Results for sheets that contain tantalum: mean nearest-neighbour distance and energy above the bulk

All values in the table come from PBE+D3(BJ) calculations in GPAW, and they cover the mean nearest-neighbour distance and energy above the bulk of 10 sheets that contain tantalum.

| crystal | form | mean nearest-neighbour distance (Å) | energy above the bulk (J/m²) |
|---|---|---|---|
| Zr3TaTe8 | single layer | 2.85 | 0.605 |
| TaAlTe4 | single layer | 2.77 | 0.499 |
| TaSbSe4 | single layer | 2.63 | 0.450 |
| TaAsBr | single layer | 2.61 | 0.628 |
| TaTeS | 5 layers | 2.58 | 0.649 |
| Ta2PdSe6 | 2 layers | 2.53 | 0.563 |
| ZrHfTaS6 | 2 layers | 2.50 | 0.482 |
| Ta3TeS5 | single layer | 2.47 | 0.488 |
| TaPtSeS3 | 2 layers | 2.43 | 0.528 |
| Ta2PdS6 | single layer | 2.41 | 0.513 |

Of all the crystals here, TaTeS has the highest energy above the bulk (0.649 J/m²) and TaSbSe4 the lowest (0.450 J/m²). The mean nearest-neighbour distance and the energy above the bulk don't seem to be related in any clear way here.